## Calculated Debye temperature, band gap and mean nearest-neighbour distance for crystals that contain cadmium

The 7 crystals that contain cadmium in this table are compared by Debye temperature, band gap and mean nearest-neighbour distance. The calculations used vdW-DF-C09 and were run in SIESTA 5.4.2.

```
crystal,structure,elastic Debye temperature (K),band gap (eV),mean nearest-neighbour distance (Å)
CsKCdSe2,P-4m2,132,0.79,3.01
CdSb2,Pna2_1,165,0.66,2.79
Cd2Si,antifluorite,202,0.00,2.77
HfCd2,cubic Laves,269,0.00,2.94
HfCdMoO6,P312,393,2.03,1.99
Ca4ZnCdN4,Cmmm,458,0.28,2.13
CdMoSiO6,P312,479,1.72,1.87
```

No crystal in the table exceeds the Debye temperature of CdMoSiO6, which is 479 K, and none falls below that of CsKCdSe2, which is 132 K. Sorted by mean nearest-neighbour distance, the crystals fall roughly into the reverse order by Debye temperature. A larger mean nearest-neighbour distance usually comes with a lower Debye temperature. The tendency does not hold for HfCd2 and CdSb2. The mean nearest-neighbour distance of HfCd2, 2.94 Å, is larger than that of CdSb2, 2.79 Å, but its Debye temperature, 269 K, is higher than the 165 K of CdSb2.